## Point defects in crystals that contain gallium: substitution energy and maximum gap near the Fermi level

Below are 16 point defects in crystals that contain gallium. For each one the table gives the substitution energy and maximum gap near the Fermi level, as calculated with r2SCAN in GPAW 26.7.0.

| crystal | crystal structure | defect | substitution energy (eV) | max. gap near the Fermi level (eV) |
|---|---|---|---|---|
| Ga3Sb2As | I-4m2 | Se-doped, cell of 30 atoms | 0.3 | 0.23 |
| GaAgTe2 | I-42d | Ti-doped, cell of 32 atoms | -0.3 | 0.44 |
| Ga3AlAs4 | P3m1 | Bi-doped, cell of 32 atoms | 1.4 | 0.77 |
| SrGaSiH | P3m1 | Al-doped, cell of 36 atoms | -0.1 | 0.74 |
| LiGa2AgTe4 | I-4 | K-doped, cell of 32 atoms | -0.7 | 1.50 |
| GaAgSe2 | I-42d | Al-doped, cell of 40 atoms | -0.8 | 0.91 |
| AlGaIn2Sb4 | P-4m2 | Mg-doped, cell of 32 atoms | 0.1 | 0.53 |
| GaCuSe2 | I-42d | Te-doped, cell of 32 atoms | 3.3 | 0.28 |
| Ga2InAs3 | P3m1 | C-doped, cell of 36 atoms | 2.5 | 0.42 |
| GaB5As6 | Cm | Se-doped, cell of 36 atoms | 1.7 | 0.47 |
| GaAlAs2 | P3m1 | Si-doped, cell of 36 atoms | 2.2 | 1.14 |
| AlGaBAs3 | P3m1 | In-doped, cell of 54 atoms | 0.7 | 0.46 |
| Al3Ga3Sb4As2 | Cm | Si-doped, cell of 24 atoms | 1.1 | 0.69 |
| ZnGa2S4 | I-4 | Si-doped, cell of 35 atoms | 2.5 | 2.82 |
| Al2GaInSb4 | Amm2 | Cd-doped, cell of 32 atoms | 0.6 | 0.69 |
| GaAs | wurtzite | Bi-doped, cell of 48 atoms | 1.3 | 0.84 |

In this table, substitution energy and maximum gap near the Fermi level show no clear relation to each other. The table spans maximum gap near the Fermi level values from 0.23 eV for Se-doped Ga3Sb2As up to 2.82 eV for Si-doped ZnGa2S4. Defects are treated as neutral, with energies taken relative to the pure elements as the source and sink of atoms.